A table of crystals that contain mercury with their elastic constant C44, bulk modulus, volume per atom and elastic constant C33

For 10 crystals that contain mercury, the elastic constant C44, bulk modulus, volume per atom and elastic constant C33 given below were calculated with PBEsol using VASP.

```
crystal,structure,C44 (GPa),bulk modulus (GPa),volume per atom (Å³),C33 (GPa)
Ba2Hg,I4/mmm,9.9,17.84,42.377,24.38
BaSrHgAs2,P3m1,23.8,42.12,29.974,47.34
Hg2TeS,I-42d,22.6,49.91,29.717,60.52
HgCdSe2,R3m,12.7,51.84,28.631,80.56
Cu2HgGeTe4,I-42m,29.8,53.71,28.020,68.65
ZnHg2Se3,P3m1,15.5,54.34,26.744,94.80
ZnHgTeS,R3m,17.2,54.74,26.522,96.92
Au2HgSiTe4,I-42m,24.4,55.00,30.254,62.53
BeHgS2,P3m1,28.5,69.88,19.202,182.89
Be3HgSe2S2,P3m1,35.0,74.67,18.034,182.94
```

A higher elastic constant C33 tends to go with a higher bulk modulus in this table. The tendency does not hold for HgCdSe2 and Au2HgSiTe4. Although HgCdSe2 has the higher elastic constant C33, 80.56 GPa compared with 62.53 GPa, its bulk modulus of 51.84 GPa is lower than the 55.00 GPa of Au2HgSiTe4. The 4 crystals that contain sulfur have a mean bulk modulus of 62.30 GPa, the others one of 45.81 GPa.